The density of states near the Fermi level, lattice parameter a and basal-plane product of resistivity and mean free path shown here for 7 crystals of space group I4/mmm that contain platinum come from PBEsol calculations run in VASP 6.6.1.

```
crystal  DOS within 0.2 eV of the Fermi level (states/eV per atom)  a (Å)  basal-plane product of resistivity and mean free path (×10⁻¹⁶ Ω m²)
Pt2Rh                                                        1.882   2.73                                                                3.298
Pt                                                           1.091   3.35                                                                4.062
AuPt2                                                        1.272   2.80                                                                5.881
AuPt3                                                        1.407   3.97                                                                6.412
Pt3Re                                                        0.656   3.86                                                                6.586
Cu2Pt                                                        0.367   2.76                                                                7.299
Fe2PdPt                                                      0.636   3.79                                                                7.518
```

Of all entries, Fe2PdPt has the largest basal-plane product of resistivity and mean free path, at 7.518 ×10⁻¹⁶ Ω m², and Pt2Rh the smallest, at 3.298 ×10⁻¹⁶ Ω m². The table shows a tendency for a larger basal-plane product of resistivity and mean free path to go along with a lower density of states near the Fermi level. Against the tendency, AuPt3 has a larger basal-plane product of resistivity and mean free path than Pt (6.412 ×10⁻¹⁶ Ω m² against 4.062 ×10⁻¹⁶ Ω m²) and still a density of states near the Fermi level that is higher, 1.407 states/eV per atom against 1.091 states/eV per atom.